Poisson's ratio, volume per atom and transverse speed of sound of crystals of three elements

For 10 crystals of three elements, the Poisson's ratio, volume per atom and transverse speed of sound below were computed with PBE using CP2K.

```
crystal	structure	Poisson's ratio	volume per atom (Å³)	transverse speed of sound (km/s)
Zr2N2O	I4/mmm	0.38	18.12	3.055
TaNbW2	F-43m	0.36	16.88	2.178
Cd3Te2Se	P3m1	0.34	34.26	1.581
SrTaO3	cubic perovskite	0.30	13.26	3.284
CsPbI3	cubic perovskite	0.30	53.42	1.241
Zn2SeS	P-4m2	0.30	21.97	2.550
Hf3InN4	Pm-3m	0.29	12.11	3.025
AlIn2N3	P-3m1	0.26	11.61	3.812
SnPbO3	cubic perovskite	0.25	14.27	3.028
Ge4Te3S	Pm-3m	0.18	25.86	2.724
```

- In most pairs of crystals, the one with the larger volume per atom has the lower transverse speed of sound.
- Compare Zr2N2O and Hf3InN4: the volume per atom is 18.12 Å³ against 12.11 Å³, so larger for Zr2N2O, but the transverse speed of sound of Zr2N2O, 3.055 km/s, is higher than the 3.025 km/s of Hf3InN4.
- The largest volume per atom belongs to CsPbI3 (53.42 Å³), the smallest to AlIn2N3 (11.61 Å³).